We consider 11 crystals of three elements. Their band gaps were computed in FLEUR MaX-R8.1 at the PBE level and are listed below. The structures used here come from an earlier relaxation with PBEsol. The column for mean atomic mass is taken from the formula alone, not from the calculations.

```
crystal,structure,band gap (eV),mean atomic mass (u)
Al3GaO6,R3,4.846,24.67
Na3BrCl2,I4/mmm,4.728,36.63
CdPbF4,P4/mmm,3.007,65.93
GaAlN2,Pmn2_1,2.952,31.18
LiNbO2,P6_3/mmc,1.684,32.96
Ba2SeO,P4/mmm,1.457,92.41
InAlN2,P-6m2,0.760,42.45
ZrNb3C4,R-3m,0.000,52.25
Hf4WC5,R-3m,0.000,95.79
SrAl2Ga2,Imm2,0.000,56.21
AlIn3Sb4,Pm-3m,0.000,107.31
```

The crystals CdPbF4 and GaAlN2 have almost equal band gap (3.007 eV and 2.952 eV). Yet their mean atomic mass is clearly different (65.93 u and 31.18 u). Crystals with a larger band gap tend to have a lower mean atomic mass. The rule is not strict. Not every pair follows this. CdPbF4 has a band gap of 3.007 eV, and InAlN2 one of 0.760 eV. The mean atomic mass of CdPbF4 is higher, however, at 65.93 u compared with 42.45 u. Ba2SeO is a further exception. Its band gap is larger than that of ZrNb3C4, 1.457 eV against 0.000 eV. Yet its mean atomic mass is higher, 92.41 u against 52.25 u.